## Calculated mean nearest-neighbour distance, minimum direct gap and effective electron mass of crystals that contain magnesium

For each of 8 crystals that contain magnesium, the table lists the mean nearest-neighbour distance, minimum direct gap and effective electron mass. These are computed values, obtained with PBEsol+D3(BJ) as implemented in VASP.

```
crystal	mean nearest-neighbour distance (Å)	minimum direct gap (eV)	electron mass (mₑ)
MgCdHgTe3 (P3m1)	2.7661	0.383	0.041
Mg5TeSe4 (I-4m2)	2.5691	2.085	0.194
Mg3ZnSn2O8 (R-3m)	1.9984	1.248	0.245
MgZnO2 (R3m)	1.9561	1.649	0.243
Mg2ZnCdSeS3 (Cm)	2.3836	2.076	0.194
Mg3ZnGe2O8 (R-3m)	1.8745	2.251	0.295
Mg2AsN3 (Cmc2_1)	1.8730	2.864	0.279
Mg3ZnSi2O8 (R-3m)	1.7760	3.765	0.362
```

The largest effective electron mass in the table belongs to Mg3ZnSi2O8, at 0.362 mₑ. The smallest belongs to MgCdHgTe3, at 0.041 mₑ. As a rule, the mean nearest-neighbour distance is smaller where the effective electron mass is larger, though the rule is not strict. The tendency does not hold for Mg3ZnSn2O8 and MgZnO2. With 0.245 mₑ against 0.243 mₑ, Mg3ZnSn2O8 has the larger effective electron mass, but with 1.9984 Å against 1.9561 Å, its mean nearest-neighbour distance is larger. The 4 crystals that contain oxygen have a mean effective electron mass of 0.286 mₑ. For the others, the mean is 0.177 mₑ. These calculations say nothing about whether all of the crystals can be made, and several of them exist only on paper.